### Calculated defect formation energy, density of states near the Fermi level and maximum shift of a host atom for oxygen vacancies

Below are 11 oxygen vacancies with their defect formation energy, density of states near the Fermi level and maximum shift of a host atom, each calculated with PBEsol using the unnamed plane-wave code.

| crystal | crystal structure | defect | defect formation energy (eV) | DOS within 0.4 eV of the Fermi level (states/eV per atom) | max. shift of a host atom (Å) |
|---|---|---|---|---|---|
| Zr4O | R-3 | O vacancy (site 1 of 2), cell of 29 atoms | −0.07 | 0.737 | 0.04 |
| Ti6NO2 | P-31m | O vacancy, cell of 26 atoms | 5.67 | 0.693 | 0.04 |
| ZnCuO2 | P3m1 | O vacancy (site 1 of 6), cell of 47 atoms | 1.67 | 0.594 | 0.45 |
| TiWO4 | Pnc2 | O vacancy (next to 1 Ti and 2 W), cell of 23 atoms | 5.22 | 0.508 | 0.30 |
| LiTi2O4 | spinel | O vacancy, cell of 27 atoms | 6.07 | 0.391 | 0.10 |
| BaTa3O6 | R3m | O vacancy, cell of 29 atoms | 5.45 | 0.386 | 0.11 |
| IrWO5 | Amm2 | O vacancy (next to 2 W), cell of 27 atoms | 4.96 | 0.359 | 0.23 |
| Ag2P2O7 | C2/m | O vacancy (site 2 of 3), cell of 32 atoms | 3.03 | 0.307 | 0.29 |
| RuWO4 | P-42_1m | O vacancy (next to 1 Ru and 2 W), cell of 23 atoms | 4.68 | 0.284 | 0.27 |
| Mg3MnZn2O6 | P3m1 | O vacancy (site 4 of 6), cell of 35 atoms | 3.84 | 0.043 | 0.36 |
| CdO | rock salt | O vacancy, cell of 31 atoms | 0.62 | 0.039 | 0.02 |

The highest density of states near the Fermi level belongs to the O vacancy in Zr4O, the lowest to the O vacancy in CdO. Across these entries, density of states near the Fermi level and defect formation energy vary without a clear connection. Only neutral defects are considered, and atoms are exchanged with the pure elements in computing their energies.